## A table of volume per atom and density for crystals that contain titanium

For 15 crystals that contain titanium, the volume per atom and density were calculated with PET-MAD-S 1.6 using UPET 0.3.1, and the results are given below. The column for mean atomic mass follows from the formula of each crystal and does not depend on the calculations.

```
crystal,structure,mean atomic mass (u),volume per atom (Å³),density (g/cm³)
TiO2,Pbcn,27,10.2,4.32
ZrTi3O8,Amm2,30,11.1,4.52
TiGeO4,Cmmm,31,9.9,5.17
Ti2V2CN3,Pmm2,31,9.2,5.67
ZrTi3V2N6,Pmm2,35,9.7,6.00
ZrTi4N5,C2/m,35,10.1,5.80
TiAl2Cu,P3m1,41,15.1,4.56
ZrTiSi4,C2/m,42,15.5,4.49
ZrTi2Nb2N5,R3m,44,10.6,6.97
HfTiO4,Pmmn,48,10.5,7.63
Ba2TiMoO6,P4/mmm,51,13.0,6.59
Ti4AlBiC2,P-6m2,56,15.0,6.26
TiTaSi2,Immm,71,15.0,7.90
Hf2Ti2Si3Ge,Pm,76,16.2,7.81
Ti2Nb3Mo3,Pmm2,83,16.8,8.17
```

Crystals with a higher mean atomic mass mostly have a larger volume per atom as well. An exception is ZrTi3V2N6, whose mean atomic mass of 35 u is higher than that of ZrTi3O8 (30 u), while its volume per atom, 9.7 Å³, is smaller than that of ZrTi3O8, 11.1 Å³. HfTiO4 and TiAl2Cu form another exception: HfTiO4 has the higher mean atomic mass (48 u against 41 u), but its volume per atom of 10.5 Å³ is smaller than the 15.1 Å³ of TiAl2Cu. On average, the volume per atom is 15.6 Å³ for the 3 crystals that contain silicon and 11.8 Å³ for the rest.